For this report, 9 crystals of space group R-3 were studied. Their band gaps, as calculated with LDA in VASP 6.6.1, are shown in the table. For the relaxation of the crystal structures, r2SCAN was used, a different method from the one behind these values. Unlike the other columns, the mean atomic mass was not calculated in the runs but simply worked out from the formula.

| crystal | band gap (eV) | mean atomic mass (u) |
|---|---|---|
| Ba2LaRuO6 | 0.000 | 61.06 |
| CaSnO3 | 3.082 | 41.36 |
| CdSnO3 | 1.059 | 55.82 |
| TaNb6N7 | 0.000 | 59.75 |
| CaPbO3 | 1.569 | 59.05 |
| CaGeO3 | 3.949 | 32.14 |
| MnGeO3 | 1.074 | 35.11 |
| TaNbAg2O6 | 1.409 | 58.56 |
| NaSbO3 | 2.843 | 38.55 |

The series CaGeO3 3.949 eV, CaSnO3 3.082 eV, CaPbO3 1.569 eV changes only one element, which moves down a group of the periodic table. The band gap decreases at each step. When the crystals are compared, those with a larger band gap usually show a lower mean atomic mass, though there may be exceptions. CaSnO3 and MnGeO3 go against this tendency. CaSnO3 has the larger band gap of the two (3.082 eV against 1.074 eV), but its mean atomic mass (41.36 u) is higher than that of MnGeO3 (35.11 u). Although the band gap of CdSnO3 (1.059 eV) is almost equal to that of MnGeO3 (1.074 eV), the mean atomic mass differs clearly: 55.82 u against 35.11 u.